For this comparison I took 16 crystals of space group R32 that contain oxygen and calculated their density and formation energy with PBEsol, using Quantum ESPRESSO.

| crystal | density (g/cm³) | formation energy (eV/atom) |
|---|---|---|
| NaLiTa2O6 | 7.178 | -2.72 |
| Na2NbAsO6 | 3.675 | -1.60 |
| CdTiO3 | 5.883 | -2.27 |
| CaZrAl2O6 | 4.758 | -3.16 |
| ZnSnO3 | 6.757 | -1.59 |
| SrHf3O6 | 9.380 | -3.07 |
| SrAl2PbO6 | 6.935 | -2.38 |
| SrTi3O6 | 4.879 | -2.95 |
| BaTi3O6 | 5.366 | -2.87 |
| YScO3 | 4.710 | -3.59 |
| AlGaO3 | 5.279 | -2.51 |
| KP2HO6 | 4.114 | -1.13 |
| CuP2HO6 | 5.025 | -1.09 |
| KLiBi2O6 | 6.822 | -1.09 |
| ScBiO3 | 7.247 | -2.34 |
| LiNb2AgO6 | 5.815 | -2.24 |

For Na2NbAsO6 and ZnSnO3, the formation energies of -1.60 eV/atom and -1.59 eV/atom are practically the same, while the densities of 3.675 g/cm³ and 6.757 g/cm³ differ clearly. The formation energy tells me little about the density here. The two do not seem to be related in any clear way.